Computed shear modulus and lattice parameter a: crystals of space group Pmm2 that contain rhodium

MACE-MPA-0 calculations in MACE give the shear modulus and lattice parameter a shown below for 13 crystals of space group Pmm2 that contain rhodium.

| crystal | shear modulus (GPa) | a (Å) |
|---|---|---|
| Ti2Al3Rh | 54.98 | 3.92 |
| Ta3Co5Rh2Ru2 | 122.80 | 3.77 |
| FeNi2Rh | 97.48 | 3.62 |
| Al4Ni2RhIr | 78.51 | 2.97 |
| Al6Co2NiCuRh2 | 79.49 | 2.94 |
| AlCuRh2 | 72.36 | 2.80 |
| Rh5Re3 | 144.19 | 2.74 |
| AlNiCuRh | 58.58 | 2.73 |
| Co3Rh | 97.49 | 2.60 |
| Co2NiRh | 99.78 | 2.59 |
| Co5Rh | 96.73 | 2.58 |
| Co6NiRh | 94.10 | 2.56 |
| Co11Rh | 94.17 | 2.54 |

Sorting by the shear modulus gives no clear trend in the lattice parameter a. Values of lattice parameter a run from 2.54 Å (Co11Rh) up to 3.92 Å (Ti2Al3Rh).